Elastic constant C33, transverse speed of sound and volume per atom of crystals of three elements: calculated values

The table lists the elastic constant C33, transverse speed of sound and volume per atom of 7 crystals of three elements, as calculated at the PET-OMat-S level with UPET.

<table>
<tr><th>crystal</th><th>structure</th><th>C33 (GPa)</th><th>transverse speed of sound (km/s)</th><th>volume per atom (Å³)</th></tr>
<tr><td>TiTaSi2</td><td>P4/mmm</td><td>324.35</td><td>2.4</td><td>16.8</td></tr>
<tr><td>MnZnS2</td><td>P-3m1</td><td>144.05</td><td>1.8</td><td>17.2</td></tr>
<tr><td>Ni2AgIr3</td><td>P3m1</td><td>339.48</td><td>2.3</td><td>14.0</td></tr>
<tr><td>Li2CrTe2</td><td>P-4m2</td><td>31.76</td><td>1.3</td><td>26.6</td></tr>
<tr><td>In4Au3Sn2</td><td>P3m1</td><td>65.59</td><td>1.3</td><td>25.3</td></tr>
<tr><td>ScTlSe2</td><td>R-3m</td><td>78.63</td><td>1.9</td><td>26.6</td></tr>
<tr><td>CoRu3Mo3</td><td>R3m</td><td>423.57</td><td>2.9</td><td>14.3</td></tr>
</table>

A higher elastic constant C33 is, in most cases, accompanied by a higher transverse speed of sound. Not every pair fits. For MnZnS2 the elastic constant C33 is 144.05 GPa and the transverse speed of sound is 1.8 km/s. For ScTlSe2 they are 78.63 GPa and 1.9 km/s. The transverse speed of sound of MnZnS2 is lower, although its elastic constant C33 is higher.